# Table of electronic permittivity, formation energy and Grüneisen parameter for crystals that contain fluorine

For 11 crystals that contain fluorine, the table gives the electronic permittivity, formation energy and Grüneisen parameter as we calculate them with PBEsol, using Quantum ESPRESSO.

```
crystal          structure  electronic relative permittivity  formation energy (eV/atom)  Grüneisen parameter at 300 K
InF3                  R-3c                              2.32                     -2.5277                          0.50
GaInF6                 R-3                              2.35                     -2.5847                          0.56
BeF2                P3_121                              1.82                     -3.2617                          0.66
AlF3                  R-3c                              1.97                     -3.5608                          0.72
NaHF2                 R-3m                              1.73                     -2.2894                          1.21
K2MgZnF6             Fm-3m                              2.23                     -2.9317                          1.42
RbZnF3    cubic perovskite                              2.55                     -2.5486                          1.58
BaIF                P4/nmm                              3.88                     -3.0162                          1.71
LaOF                  R-3m                              3.66                     -3.9023                          1.87
CdPb3F8              Pm-3m                              3.35                     -2.2979                          2.59
PbF2              fluorite                              3.40                     -2.3828                          2.72
```

The Grüneisen parameter tends to rise with the electronic permittivity: where the electronic permittivity is higher, the Grüneisen parameter is mostly larger too. InF3 and NaHF2 go against this tendency. The electronic permittivity of InF3 is higher (2.32 against 1.73), yet its Grüneisen parameter is smaller (0.50 against 1.21).